Band gaps of crystals of two elements from calculation

Calculations with LDA in GPAW provided the band gaps of the 11 crystals of two elements listed here. Structural relaxation was done separately, with HSE06, before these calculations. The mean atomic mass is not a calculated result but follows directly from the formula.

| crystal | mean atomic mass (u) | band gap (eV) |
|---|---|---|
| GeO2 (P3_121) | 34.9 | 3.4 |
| ZnTe (P6_422) | 96.5 | 0.2 |
| MgTe (P4_2/mnm) | 76.0 | 2.2 |
| RuSi (P2_13) | 64.6 | 0.2 |
| AlN (wurtzite) | 20.5 | 4.3 |
| SiO2 (P6_222) | 20.0 | 5.5 |
| SnS (Cmcm) | 75.4 | 0.2 |
| CaS (P6_3/mmc) | 36.1 | 2.6 |
| SnO2 (Fd-3m) | 50.2 | 1.9 |
| InP (wurtzite) | 72.9 | 0.4 |
| TiO2 (I4_1/amd) | 26.6 | 2.1 |

Crystals with a larger band gap mostly have a lower mean atomic mass. MgTe does not follow this tendency: its band gap is larger than that of RuSi (2.2 eV compared with 0.2 eV), yet its mean atomic mass is higher (76.0 u compared with 64.6 u). The 4 crystals that contain oxygen have a mean band gap of 3.2 eV. For the others, the mean is 1.4 eV.

Measured band gaps are usually larger than those calculated with LDA.